### A table of computed surface energy and work function for films with (110) faces

The table lists 7 films with (110) faces with their surface energy and work function. We calculated these values with PBE, using VASP.

```
crystal	crystal structure	film	surface energy (J/m²)	work function (eV)
VPt2(110)	Immm	8.9 Å	1.99	5.129
VNi2(110)	Immm	10.3 Å	2.22	4.845
VNiPd(110)	Imm2	10.8 Å	1.92	4.796
ScVSi4(110)	F222	4.2 Å	1.32	3.963
LiSn(110)	P2/m	10.8 Å	0.43	3.812
Li4GaNi5(110)	P4/m	8.8 Å	1.25	3.495
SrCa(110)	P4/mmm	11.5 Å	0.39	2.527
```

At 5.129 eV, VPt2(110) shows the largest work function of the set. SrCa(110) shows the smallest, with 2.527 eV. In most cases, the crystals with a larger work function also have a higher surface energy. The trend does not hold for VPt2(110) and VNi2(110). VPt2(110) has a work function of 5.129 eV, which is larger than the 4.845 eV of VNi2(110). Its surface energy of 1.99 J/m² is still lower than the 2.22 J/m² of VNi2(110). Averaged over the 4 crystals that contain vanadium, the work function is 4.683 eV. The other crystals give a mean of 3.278 eV.